### Films with (110) faces compared by minimum direct gap, ionisation energy and electron affinity

This table covers 18 films with (110) faces and gives minimum direct gap, ionisation energy and electron affinity for each. The values come from HSE06 calculations run in VASP. PBE was used for the relaxation that preceded these calculations.

| crystal | crystal structure | film | minimum direct gap (eV) | ionisation energy (eV) | electron affinity (eV) |
|---|---|---|---|---|---|
| InSb(110) | – | 9 Å, Sb at the surface | 1.310 | 5.0 | 3.65 |
| TiO2(110) | I4_1/amd | 6.7 Å | 3.623 | 7.5 | 3.91 |
| AgGaS2(110) | – | 8 Å, S at the surface | 2.819 | 6.7 | 3.93 |
| K2SiF6(110) | – | 12 Å, F at the surface | 8.733 | 10.0 | 1.29 |
| SiGe(110) | zinc blende | 15.8 Å, H-capped | 1.534 | 4.8 | 3.29 |
| InN(110) | zinc blende | 14.3 Å | 0.861 | 5.8 | 4.93 |
| ScAlN2(110) | P4/mmm | 6.5 Å | 2.248 | 4.3 | 2.02 |
| ZnTe(110) | zinc blende | 6.5 Å | 2.623 | 5.8 | 3.34 |
| SnS2(110) | Pa-3 | 6.8 Å | 1.176 | 5.9 | 5.15 |
| GaN(110) | zinc blende | 6.4 Å | 2.799 | 6.5 | 3.88 |
| LiCdAs(110) | half-Heusler | 11.2 Å | 1.047 | 4.6 | 3.57 |
| Pb2ClOF(110) | Cmme | 8.0 Å | 3.558 | 6.2 | 2.68 |
| Li2S(110) | antifluorite | 4.0 Å | 4.395 | 5.9 | 1.60 |
| HgTe(110) | zinc blende | 11.8 Å | 0.902 | 5.3 | 4.45 |
| LiInTe2(110) | I-42d | 6.9 Å | 2.430 | 6.0 | 3.60 |
| CuInS2(110) | I-42d | 5.9 Å | 1.976 | 6.0 | 3.98 |
| InAs(110) | zinc blende | 10.9 Å | 1.179 | 5.2 | 4.06 |
| GeSnO4(110) | I4_1md | 4.7 Å | 3.566 | 9.4 | 5.89 |

Minimum direct gap and ionisation energy go together, as a rule. A larger minimum direct gap mostly comes with a higher ionisation energy. Compare ScAlN2(110) with InN(110). The minimum direct gap is 2.248 eV for ScAlN2(110) and 0.861 eV for InN(110). The ionisation energy is 4.3 eV and 5.8 eV. So ScAlN2(110) has the larger minimum direct gap and yet the lower ionisation energy. In minimum direct gap, Pb2ClOF(110) and GeSnO4(110) are close, at 3.558 eV and 3.566 eV. In ionisation energy they are far apart, at 6.2 eV and 9.4 eV. No crystal in the table exceeds K2SiF6(110) in minimum direct gap, at 8.733 eV. None falls below InN(110), at 0.861 eV.